## Calculated work function, density of states near the Fermi level, mean nearest-neighbour distance and surface energy for films that contain oxygen

For 6 films that contain oxygen, we calculated the work function, density of states near the Fermi level, mean nearest-neighbour distance and surface energy with PW91 in SIESTA 5.4.2, and the results are listed in the table.

```
crystal	crystal structure	film	work function (eV)	DOS within 0.2 eV of the Fermi level (states/eV per atom)	mean nearest-neighbour distance (Å)	surface energy (J/m²)
CuO(101)	P4_2/mmc	5.1 Å	5.75	0.71	1.870	0.707
LaCuSbO(100)	P4/nmm	4.1 Å	4.22	0.66	2.416	0.679
RuWO4(010)	Cmmm	6.8 Å	5.34	0.62	1.959	1.075
OsO2(001)	rutile	11.2 Å	3.92	0.41	1.931	2.064
Li2NiAuO4(100)	I-4m2	6.5 Å	4.81	0.35	1.996	0.433
MnO2(100)	rutile	6.7 Å	6.75	0.34	1.859	1.075
```

In most cases, going to a crystal with a larger mean nearest-neighbour distance brings a smaller work function. A counterexample is Li2NiAuO4(100), which has a larger mean nearest-neighbour distance than OsO2(001) (1.996 Å against 1.931 Å) and still a work function that is larger (4.81 eV against 3.92 eV).